Crystals of space group C2 and their band gap and formation energy

This page gathers band gap and formation energy for 19 crystals of space group C2. None of these numbers are measured. They come from WC calculations run in SIESTA. The mean atomic mass column is not computed by the method. It is fixed by the formula of each crystal.

```
crystal	band gap (eV)	mean atomic mass (u)	formation energy (eV/atom)
Ta3NbGe2Se2	0.00	117	-0.3841
Ge3SnSe8	1.05	81	-0.2290
CuPt	0.00	129	-0.0991
MgScZr6Si8	0.00	53	-0.8542
Li2TaNbO6	3.64	38	-2.7898
ScInSi2O7	3.43	30	-2.8310
GeSn3Se8	0.89	88	-0.2579
Al3GaOs2	0.45	89	-0.4422
AgAuSn3	0.00	132	-0.0107
Ge3Se2O4	0.66	49	-0.9385
BiSbSe3	0.25	114	-0.2563
In2Cu2Se3S	0.00	78	-0.4046
TaNb3Ge2Se2	0.00	95	-0.4811
BiSbTe3	0.00	143	-0.0644
CoCu	0.00	61	0.1537
TaNb3P4	0.00	73	-1.0774
Cu4SiCO6	1.54	33	-0.9751
Al3GaFe2	0.17	44	-0.2725
MgGa2Te2Se2	1.40	82	-0.6054
```

On the whole, a higher formation energy goes with a higher mean atomic mass in this table. Expect some exceptions. The tendency does not hold for CoCu and Ta3NbGe2Se2. The formation energy of CoCu is 0.1537 eV/atom and that of Ta3NbGe2Se2 is -0.3841 eV/atom, but the mean atomic mass of CoCu (61 u) is lower than that of Ta3NbGe2Se2 (117 u). The mean formation energy is -1.8836 eV/atom for the 4 crystals that contain oxygen and -0.3523 eV/atom for all others. The formation energy ranges from -2.8310 eV/atom for ScInSi2O7 up to 0.1537 eV/atom for CoCu. With WC, calculated band gaps tend to come out smaller than measured ones.